Electron affinity and band gap in a set of films with (10-10) faces

Listed below are 14 films with (10-10) faces together with their electron affinity and band gap, as obtained from calculations with LDA in GPAW 26.7.0.

```
crystal          crystal structure                     film  electron affinity (eV)  band gap (eV)
MgS(10-10)                wurtzite                   10.5 Å                   3.417            3.2
CdTe(10-10)               wurtzite                    7.9 Å                   4.105            1.3
GeSn(10-10)               wurtzite          7.4 Å, H-capped                   3.847            0.8
Cd3Se2S(10-10)                   –   11 Å, S at the surface                   4.827            1.1
Cd3Te2Se(10-10)                  –  12 Å, Se at the surface                   4.683            1.0
GaAs(10-10)               wurtzite                    6.9 Å                   4.105            1.1
ZnS(10-10)                wurtzite                    6.5 Å                   3.729            2.3
Cs2ZrF6(10-10)               P-3m1                   16.1 Å                   0.741            6.9
K2BrCl(10-10)                 R-3m                    6.4 Å                   1.838            3.6
Al4SbAs3(10-10)                  –  14 Å, Sb at the surface                   4.039            0.6
CdSe(10-10)               wurtzite                    7.4 Å                   4.578            1.2
SiC(10-10)                  P6_3mc          5.3 Å, H-capped                   2.194            3.1
SiGe3(10-10)                P6_3mc          3.4 Å, H-capped                   3.327            1.7
AlN(10-10)                wurtzite                   16.1 Å                   3.083            2.8
```

The band gap and the electron affinity show a broad tendency to run in opposite directions. Crystals with a larger band gap mostly have a smaller electron affinity. Against this tendency, CdSe(10-10) has a larger band gap than GeSn(10-10) (1.2 eV and 0.8 eV) but a larger electron affinity (4.578 eV and 3.847 eV). Separating out the 3 crystals that contain selenium gives a mean electron affinity of 4.696 eV for this subset and 3.130 eV for the others.